Calculated net spin moments per atom across crystals that contain manganese

We compute the net spin moments per atom of 7 crystals that contain manganese with LDA, using VASP, and collect the results in the table. The mean atomic mass does not come from the calculations but follows from the formula.

| crystal | structure | net moment per atom (μB) | mean atomic mass (u) |
|---|---|---|---|
| MnPt | P4/mmm | 0.00 | 125 |
| TaMn2 | P6_3/mmc | 0.00 | 97 |
| MnPt6O8 | Fm-3m | 0.18 | 90 |
| MnCoNi3Pd3 | P-4m2 | 0.02 | 76 |
| Mn4Ni3Pd | Im-3m | 0.00 | 63 |
| Mn2CrGaN | P4_2/mmc | 0.30 | 49 |
| MnNiS2 | Imma | 0.77 | 44 |

Where the mean atomic mass is higher, the net spin moment per atom is usually smaller. One exception involves MnPt6O8 and Mn4Ni3Pd. The mean atomic mass of MnPt6O8 is higher (90 u against 63 u), but its net spin moment per atom is larger (0.18 μB against 0.00 μB).